This page lists the change in volume per atom and distance to the site's neighbours of 10 point defects in crystals that contain arsenic. I calculated all values with PET-OMAD-S in UPET 0.3.1.

\begin{tabular}{lrrrr}
\hline
crystal & crystal structure & defect & change in volume (\%) & mean distance to neighbours (Å) \\
\hline
Ga2AsP & Cm & 5.56\% Sn & 1.35 & 2.545 \\
GaInSbAs & R3m & Si-doped, cell of 28 atoms & 0.11 & 2.521 \\
Al4InSbAs4 & Imm2 & Si-doped, cell of 30 atoms & -0.59 & 2.496 \\
Al4AsP3 & Pm & S-doped, cell of 32 atoms & -0.34 & 2.438 \\
Nb4AsP3 & Cm & Sn-doped, +1\% biaxial strain in the (001) plane, cell of 24 atoms & 1.94 & 2.680 \\
Rh4SbAs & R-3m & 14.3\% P & -0.67 & 2.407 \\
Ga3SbAs2 & P3m1 & 12.5\% C & -5.27 & 2.054 \\
TaNbAsP & Imm2 & Sb-doped, cell of 36 atoms & 1.23 & 2.687 \\
BaNi2As2 & I4/mmm & 10\% P & -1.29 & 2.196 \\
NaMgAs & P4/nmm & Ge-doped, cell of 24 atoms & 0.52 & 2.948 \\
\hline
\end{tabular}

Change in volume per atom ranges from -5.27 % for Ga3SbAs2 with 12.5% C up to 1.94 % for Sn-doped Nb4AsP3. Where the change in volume per atom is larger, the distance to the site's neighbours is usually larger too. Ga2AsP with 5.56% Sn does not fit the trend. Compared with Ge-doped NaMgAs, its change in volume per atom is larger (1.35 % against 0.52 %), while its distance to the site's neighbours is smaller (2.545 Å against 2.948 Å). Mean change in volume per atom: 1.04 % for the 4 crystals that contain phosphorus, -1.20 % for all others.